The band gap, formation energy and density of states near the Fermi level of crystals of space group Cm that contain sulfur

For each of 10 crystals of space group Cm that contain sulfur, the table gives the band gap, formation energy and density of states near the Fermi level as calculated with r2SCAN+D3(BJ) in VASP 6.6.1.

| crystal | band gap (eV) | formation energy (eV/atom) | DOS within 0.2 eV of the Fermi level (states/eV per atom) |
|---|---|---|---|
| TaNbPdS6 | 0.0 | −1.036 | 0.12 |
| Pt3TeSe4S | 0.0 | −0.437 | 0.13 |
| Nb2PdSe3S3 | 0.0 | −0.927 | 0.15 |
| NbSbS4 | 0.0 | −0.628 | 0.18 |
| TiSnSe2S2 | 0.0 | −0.903 | 0.19 |
| WSnS4 | 0.0 | −0.421 | 0.25 |
| ReWMoS6 | 0.0 | −0.807 | 0.41 |
| TiWS4 | 0.0 | −1.127 | 0.46 |
| NbMoS4 | 0.0 | −1.156 | 0.46 |
| NbWTe2S2 | 0.0 | −0.675 | 0.61 |

Within this set of crystals, the density of states near the Fermi level cannot be read off from the formation energy.